Films that contain oxygen: calculated electron affinity, ionisation energy and band gap

The following table contains calculated electron affinity, ionisation energy and band gap for 7 films that contain oxygen. All calculations used N12-SX and were run in VASP 6.6.1. The structures employed here were taken from earlier relaxations performed with HSE06.

| crystal | crystal structure | film | electron affinity (eV) | ionisation energy (eV) | band gap (eV) |
|---|---|---|---|---|---|
| RbReO4(001) | I4_1/a | 13.0 Å | 2.698 | 8.713 | 6.0 |
| Mg4VO5(001) | I4/m | 8.5 Å | 1.208 | 2.520 | 1.3 |
| LaTaO4(110) | Cmc2_1 | 11.4 Å | 1.066 | 6.613 | 5.5 |
| Sc6TeO12(10-11) | R-3 | 11.8 Å | 2.353 | 7.146 | 4.8 |
| MgVO3(110) | Cmcm | 4.7 Å | 2.202 | 5.642 | 3.4 |
| LaZnPO(100) | P4/nmm | 12.0 Å | 2.096 | 4.046 | 1.9 |
| AlCuO2(10-10) | P6_3/mmc | 9.9 Å | 2.321 | 5.211 | 2.9 |

As a rule, though not in every case, the ionisation energy is higher for crystals whose band gap is larger. A comparison of LaTaO4(110) and Sc6TeO12(10-11) runs against this tendency. LaTaO4(110) has the larger band gap of the two (5.5 eV against 4.8 eV), while its ionisation energy (6.613 eV) is lower than that of Sc6TeO12(10-11) (7.146 eV). Across the table, the band gap is largest for RbReO4(001) (6.0 eV) and smallest for Mg4VO5(001) (1.3 eV).